Crystals of two elements: elastic constant C12, Debye temperature and mean nearest-neighbour distance

Calculated values (LDA, SIESTA 5.4.2) of the elastic constant C12, Debye temperature and mean nearest-neighbour distance for 10 crystals of two elements follow. The formula alone determines the mean atomic mass given in the table.

<table>
<tr><th>crystal</th><th>structure</th><th>mean atomic mass (u)</th><th>C12 (GPa)</th><th>elastic Debye temperature (K)</th><th>mean nearest-neighbour distance (Å)</th></tr>
<tr><td>Au3Sn</td><td>Cu3Au type</td><td>177.41</td><td>138</td><td>126.6</td><td>2.9513</td></tr>
<tr><td>Ag3Au2</td><td>R-3m</td><td>143.51</td><td>137</td><td>204.3</td><td>2.8365</td></tr>
<tr><td>CdS</td><td>wurtzite</td><td>72.23</td><td>68</td><td>216.8</td><td>2.4857</td></tr>
<tr><td>WSe3</td><td>P6/mmm</td><td>105.19</td><td>33</td><td>254.8</td><td>2.4508</td></tr>
<tr><td>HfRu</td><td>CsCl type</td><td>139.78</td><td>138</td><td>360.5</td><td>2.7528</td></tr>
<tr><td>Na3P</td><td>P6_3/mmc</td><td>24.99</td><td>23</td><td>361.9</td><td>2.8258</td></tr>
<tr><td>TaZn3</td><td>Cu3Au type</td><td>94.27</td><td>126</td><td>413.0</td><td>2.6892</td></tr>
<tr><td>In2O3</td><td>R-3c</td><td>55.53</td><td>163</td><td>426.1</td><td>2.1232</td></tr>
<tr><td>NbZn3</td><td>Cu3Au type</td><td>72.26</td><td>116</td><td>460.4</td><td>2.6989</td></tr>
<tr><td>Co3N4</td><td>Fd-3m</td><td>33.26</td><td>288</td><td>551.6</td><td>1.8040</td></tr>
</table>

The tendency is clear but not strict: a higher Debye temperature usually means a lower mean atomic mass. An exception: NbZn3, with Debye temperature 460.4 K, has a mean atomic mass of 72.26 u, while Na3P, with Debye temperature 361.9 K, has 24.99 u. So NbZn3 has the higher Debye temperature, but its mean atomic mass is higher. The highest Debye temperature in the table belongs to Co3N4 (551.6 K), the lowest to Au3Sn (126.6 K).